The table lists the calculated densities of states near the Fermi level of 8 crystals of space group I4/mmm, obtained at the PBE level with CP2K 2026.2. The atomic positions and cells came from an earlier relaxation with PBEsol. Unlike the other columns, the mean atomic mass required no calculation beyond the formula.

| crystal | mean atomic mass (u) | DOS within 0.2 eV of the Fermi level (states/eV per atom) |
|---|---|---|
| BaFe2As2 | 80 | 0.638 |
| SrFe2As2 | 70 | 0.595 |
| CaFe2As2 | 60 | 0.485 |
| HfTi2N3 | 53 | 0.367 |
| Ti2VC3 | 30 | 0.349 |
| Al3Ru2 | 57 | 0.262 |
| ZrTi2C3 | 37 | 0.139 |
| MoSi2 | 51 | 0.081 |

The density of states near the Fermi level ranged from 0.081 states/eV per atom for MoSi2 to 0.638 states/eV per atom for BaFe2As2. Where the density of states near the Fermi level was higher, the mean atomic mass was usually higher too.

Not every pair followed this tendency. Ti2VC3 had the higher density of states near the Fermi level (0.349 states/eV per atom against 0.081 states/eV per atom for MoSi2), yet its mean atomic mass was lower: 30 u against 51 u. The series CaFe2As2 0.485 states/eV per atom, SrFe2As2 0.595 states/eV per atom, BaFe2As2 0.638 states/eV per atom replaced one element by the next one down its group, and the density of states near the Fermi level rose with each step.